**Results for crystals with the rock-salt structure: band gap, mean nearest-neighbour distance, density and elastic constant C44**

The table lists 12 crystals with the rock-salt structure with their band gap, mean nearest-neighbour distance, density and elastic constant C44. All values were calculated with vdW-DF-cx in SIESTA.

| crystal | band gap (eV) | mean nearest-neighbour distance (Å) | density (g/cm³) | C44 (GPa) |
|---|---|---|---|---|
| CaS | 2.286 | 2.83 | 2.63 | 34 |
| NaF | 6.250 | 2.36 | 2.67 | 26 |
| NaBr | 4.351 | 3.00 | 3.16 | 9 |
| MgSe | 2.051 | 2.76 | 4.09 | 42 |
| ScN | 0.000 | 2.24 | 4.35 | 168 |
| MgTe | 0.557 | 2.99 | 4.74 | 31 |
| TiN | 0.000 | 2.11 | 5.44 | 168 |
| InAs | 0.000 | 2.85 | 6.78 | 16 |
| PbS | 0.434 | 2.98 | 7.50 | 18 |
| PbTe | 0.818 | 3.25 | 8.09 | 15 |
| LuS | 0.000 | 2.67 | 9.05 | 20 |
| HfN | 0.000 | 2.26 | 13.85 | 117 |

On average, the elastic constant C44 is 151 GPa for the 3 crystals that contain nitrogen, and 23 GPa for the rest. An inverse trend is visible. Crystals with a larger mean nearest-neighbour distance mostly show a lower elastic constant C44. Not every pair follows this. CaS has a mean nearest-neighbour distance of 2.83 Å, and NaF one of 2.36 Å. The elastic constant C44 of CaS is higher, however, at 34 GPa compared with 26 GPa. MgTe is a further exception. Its mean nearest-neighbour distance is larger than that of InAs, 2.99 Å against 2.85 Å. Yet its elastic constant C44 is higher, 31 GPa against 16 GPa.